# Results for crystals of space group Pmmm that contain boron: bulk modulus and Poisson's ratio

Below are 9 crystals of space group Pmmm that contain boron. Their bulk modulus and Poisson's ratio come from PBEsol calculations run in Quantum ESPRESSO.

| crystal | bulk modulus (GPa) | Poisson's ratio |
|---|---|---|
| ScHfB4 | 232.15 | 0.1227 |
| HfTiB4 | 262.41 | 0.1306 |
| YZrB4 | 208.25 | 0.1351 |
| YScB4 | 184.12 | 0.1406 |
| MgTiB4 | 203.42 | 0.1412 |
| MgScB4 | 176.25 | 0.1420 |
| HfNbB4 | 282.34 | 0.1697 |
| HfTaB4 | 291.21 | 0.1761 |
| HfAlB4 | 231.87 | 0.2388 |

There is no clear connection here between the Poisson's ratio and the bulk modulus.